**A table of volume per atom and density for crystals that contain molybdenum**

The table below lists the volume per atom and density of 14 crystals that contain molybdenum, calculated with SevenNet-0 in SevenNet. Mean atomic masses were taken from the formulas, not from the calculations.

| crystal | structure | mean atomic mass (u) | volume per atom (Å³) | density (g/cm³) |
|---|---|---|---|---|
| MoB2 | R-3m | 39.2 | 9.2 | 7.04 |
| NbCr2MoN4 | Pmm2 | 43.6 | 9.7 | 7.50 |
| Zr2TiMoSi8 | P2 | 45.9 | 15.2 | 5.03 |
| ZrMoN2 | P4/nmm | 53.8 | 11.2 | 7.99 |
| MoC | rock salt | 54.0 | 10.5 | 8.54 |
| Mo2SiC | P-6m2 | 58.0 | 12.9 | 7.44 |
| Co9Mo | P-6m2 | 62.6 | 11.6 | 8.99 |
| WMo2N3 | P-6m2 | 69.6 | 10.2 | 11.31 |
| ZrMoP | P-62m | 72.7 | 16.2 | 7.47 |
| AlRhMo | Pmmm | 75.3 | 17.6 | 7.12 |
| W2MoSi3Ge3 | Cm | 85.1 | 14.5 | 9.71 |
| W4MoN5 | P-6m2 | 90.1 | 10.4 | 14.40 |
| Co3Ru3WMo | P-6m2 | 95.0 | 13.2 | 11.93 |
| TaWMo | Cmmm | 153.6 | 16.7 | 15.25 |

Start with the extremes: the density is highest for TaWMo, at 15.25 g/cm³, and lowest for Zr2TiMoSi8, at 5.03 g/cm³. Compare the density and mean atomic mass columns: a higher density tends to go with a higher mean atomic mass.

Not every pair follows this. For MoC and AlRhMo the density is 8.54 g/cm³ and 7.12 g/cm³, and the mean atomic mass is 54.0 u and 75.3 u, so MoC has the higher density but the lower mean atomic mass. The extra room per atom decides the matter. With 17.6 Å³ per atom against 10.5 Å³, AlRhMo is less dense than MoC despite its heavier atoms. The 5 crystals that contain tungsten have a mean density of 12.52 g/cm³, the others one of 7.46 g/cm³.